**Distance to the site's neighbours, change in volume per atom and density of states near the Fermi level of point defects in crystals that contain boron**

Tabulated are calculated distance to the site's neighbours, change in volume per atom and density of states near the Fermi level (PBEsol, VASP) for 18 point defects in crystals that contain boron.

| crystal | crystal structure | defect | mean distance to neighbours (Å) | change in volume (%) | DOS within 0.4 eV of the Fermi level (states/eV per atom) |
|---|---|---|---|---|---|
| BAsC2 | Pmm2 | 25% O, +1% biaxial strain in the (100) plane | 2.20 | 11.7 | 0.0 |
| B7P3N4 | R3m | 8.33% C | 1.66 | 0.2 | 0.0 |
| AlBSb2 | R3m | Ga-doped, cell of 28 atoms | 2.57 | -0.3 | 0.1 |
| LaB6 | Pm-3m | Ba-doped, cell of 56 atoms | 3.06 | 0.9 | 0.1 |
| AlBSbN | R3m | Zn-doped, cell of 28 atoms | 2.19 | 0.6 | 0.1 |
| HfB2 | P6/mmm | 25% Pb | 2.62 | 7.4 | 0.2 |
| YB6 | Pm-3m | 8.33% C | 1.65 | -2.0 | 0.2 |
| RuB2 | Pmmn | N-doped, cell of 24 atoms | 1.54 | 0.6 | 0.3 |
| HfTiBN | R3m | 25% C | 2.22 | 0.8 | 0.3 |
| HfTaB2 | P4/mmm | Si-doped, cell of 32 atoms | 2.46 | 2.2 | 0.3 |
| FeB4 | Pnnm | 6.25% P | 1.88 | 5.0 | 0.4 |
| ZrBeB | P-6m2 | Ti-doped, cell of 24 atoms | 2.56 | -1.9 | 0.4 |
| FeNiB2 | Amm2 | 25% Co | 2.11 | -0.2 | 0.5 |
| AlFe2B2 | Cmmm | 10% C | 1.66 | -0.4 | 0.5 |
| Cr2AlB2 | Cmmm | Cd-doped, cell of 25 atoms | 2.36 | 2.7 | 0.6 |
| YRu3B2 | P6/mmm | 8.33% P | 2.27 | 1.7 | 0.6 |
| Co23B6 | Fm-3m | Fe-doped, cell of 29 atoms | 2.33 | 0.1 | 1.1 |
| YCo4B | P6/mmm | Hf-doped, cell of 36 atoms | 3.01 | -1.3 | 1.1 |

BAsC2 with 25% O has the largest change in volume per atom (11.7 %), YB6 with 8.33% C the smallest (-2.0 %). No clear trend links the change in volume per atom to the density of states near the Fermi level for these crystals.